# Mean nearest-neighbour distance and bulk modulus for a set of crystals that contain hydrogen

For 9 crystals that contain hydrogen I computed mean nearest-neighbour distance and bulk modulus at the MACE-MPA-0 level in MACE. The table gives the values.

```
crystal            mean nearest-neighbour distance (Å)  bulk modulus (GPa)
SrCa3As2H2 (Fmmm)                                2.565               47.86
Cs2KScH6 (Fm-3m)                                 2.343               16.98
LaCeH6 (R-3m)                                    2.336               77.34
CsRbKScH6 (F-43m)                                2.332               17.54
Cd2AgH3O (P4/mmm)                                2.254               74.13
YHO (Fddd)                                       2.206              105.98
CaMgH4 (P2_1/m)                                  2.044               41.73
TaCrH (Amm2)                                     1.878              200.93
TiCrH (Amm2)                                     1.835              153.89
```

I find the highest bulk modulus for TaCrH (200.93 GPa) and the lowest for Cs2KScH6 (16.98 GPa). On the whole, a higher bulk modulus goes with a smaller mean nearest-neighbour distance in this table. An exception is LaCeH6: its bulk modulus (77.34 GPa) is higher than that of CaMgH4 (41.73 GPa), yet its mean nearest-neighbour distance (2.336 Å) is larger than that of CaMgH4 (2.044 Å).